**Table of degree of spin polarisation near the Fermi level and density of states near the Fermi level for crystals of three elements**

Below are degree of spin polarisation near the Fermi level and density of states near the Fermi level for 11 crystals of three elements. All numbers come from PBE calculations run in FLEUR. Structures used here were first relaxed at the PBEsol level.

| crystal | structure | degree of spin polarisation (%) | DOS within 0.2 eV of the Fermi level (states/eV per atom) |
|---|---|---|---|
| BaVO3 | cubic perovskite | 13.0 | 0.3 |
| Fe2TeSe | Pmmn | 22.4 | 1.0 |
| HfMnB | P-62m | 23.6 | 0.6 |
| GaFe2Co3 | P4/mmm | 30.3 | 0.5 |
| ZrVN2 | P4/mmm | 41.0 | 0.7 |
| YCoNi4 | Cmmm | 56.0 | 1.1 |
| Fe3Co3Pd | R3 | 59.2 | 0.8 |
| Fe2PdPt | C2/m | 59.3 | 0.8 |
| CoNiSi | half-Heusler | 62.1 | 1.5 |
| DyRh3C | Pm-3m | 94.8 | 3.3 |
| Pr2CuO4 | I4/mmm | 97.5 | 2.8 |

The density of states near the Fermi level mostly follows the degree of spin polarisation near the Fermi level: the higher the one, the higher the other, with some exceptions. Compare ZrVN2 with Fe2TeSe. The degree of spin polarisation near the Fermi level of ZrVN2 is 41.0 %, that of Fe2TeSe 22.4 %, and yet the density of states near the Fermi level of ZrVN2 (0.7 states/eV per atom) is lower than that of Fe2TeSe (1.0 states/eV per atom). Of all entries, Pr2CuO4 has the highest degree of spin polarisation near the Fermi level (97.5 %) and BaVO3 the lowest (13.0 %).